Calculated values of band gap, electron affinity and ionisation energy for a set of films with (11-20) faces

The table below lists the band gap, electron affinity and ionisation energy of 7 films with (11-20) faces, all calculated with PBE+D3(BJ) in CP2K. Before these calculations, the crystal structures had been relaxed with r2SCAN.

| crystal | crystal structure | film | band gap (eV) | electron affinity (eV) | ionisation energy (eV) |
|---|---|---|---|---|---|
| Mg2Hg2SeS3(11-20) | R3m | 8.4 Å | 1.66 | 4.4 | 6.06 |
| AlGa2AsP2(11-20) | P3m1 | 7.9 Å | 1.25 | 4.2 | 5.44 |
| MgSe(11-20) | wurtzite | 4.2 Å | 3.18 | 3.2 | 6.37 |
| Cd3Hg2Se2S3(11-20) | R3m | 8.6 Å | 1.22 | 4.4 | 5.58 |
| AlGa4As5(11-20) | R3m | 8.0 Å | 1.09 | 3.8 | 4.90 |
| Cd2Hg2Te3Se(11-20) | R3m | 11.6 Å | 0.78 | 4.3 | 5.09 |
| Ga2SbAs(11-20) | P3m1 | 8.4 Å | 1.11 | 3.8 | 4.92 |

There is a general trend in the table for the ionisation energy to be higher where the band gap is larger. One exception is AlGa2AsP2(11-20). Its band gap is larger than that of Cd3Hg2Se2S3(11-20) (1.25 eV against 1.22 eV), yet its ionisation energy is lower (5.44 eV against 5.58 eV). Of all entries, Cd2Hg2Te3Se(11-20) has the smallest band gap and MgSe(11-20) the largest, at 0.78 eV and 3.18 eV respectively.